**Distance to the site's neighbours and change in volume per atom across point defects in crystals that contain indium**

The table lists 14 point defects in crystals that contain indium with their distance to the site's neighbours and change in volume per atom. All values come from MACE-MPA-0 calculations run in MACE.

| crystal | crystal structure | defect | mean distance to neighbours (Å) | change in volume (%) |
|---|---|---|---|---|
| La6In2CO | P4/mmm | 8.33% Ba | 2.82 | 2.2 |
| In3Ni2 | P-3m1 | Au-doped, cell of 30 atoms | 2.89 | 2.1 |
| In2SbP | R3m | Pb-doped, cell of 28 atoms | 2.93 | 1.6 |
| YAlInN3 | P3m1 | C-doped, cell of 24 atoms | 2.28 | 1.0 |
| GaIn2BiP2 | P3m1 | 12.5% Se, −1% biaxial strain in the (0001) plane | 2.71 | 0.8 |
| GaInSb2 | P3m1 | 5.56% Te | 2.87 | 0.5 |
| AlInS3 | P6_3/mmc | 12.5% Sn | 2.67 | 0.3 |
| ScInCu2O4 | C2/m | N-doped, −0.75% biaxial strain in the (001) plane, cell of 32 atoms | 1.79 | 0.3 |
| AlIn7As6P2 | Pm | 16.7% Ge | 2.65 | 0.2 |
| Al2InP3 | Cmc2_1 | Cd-doped, cell of 36 atoms | 2.61 | 0.1 |
| Al2GaIn2P5 | R3m | Ge-doped, cell of 40 atoms | 2.40 | -1.1 |
| VInO4 | Cmcm | 16.7% Sn | 2.11 | -1.2 |
| GaInAsP | R3m | 25% Zn | 2.45 | -3.0 |
| Al2InN3 | Cm | 25% Si | 1.81 | -3.3 |

In the table, Pb-doped In2SbP has the largest distance to the site's neighbours. That value is 2.93 Å. At the other end sits N-doped ScInCu2O4, with 1.79 Å. The change in volume per atom and the distance to the site's neighbours tend to move together. A larger change in volume per atom usually comes with a larger distance to the site's neighbours. There can be exceptions. Compare N-doped ScInCu2O4 with GaInAsP with 25% Zn. The change in volume per atom is 0.3 % for N-doped ScInCu2O4 and -3.0 % for GaInAsP with 25% Zn. The distance to the site's neighbours is 1.79 Å for N-doped ScInCu2O4 and 2.45 Å for GaInAsP with 25% Zn. So here the trend breaks, since the distance to the site's neighbours of N-doped ScInCu2O4 is smaller. 3 of the crystals contain oxygen. Their average distance to the site's neighbours comes to 2.24 Å. The other crystals average 2.57 Å.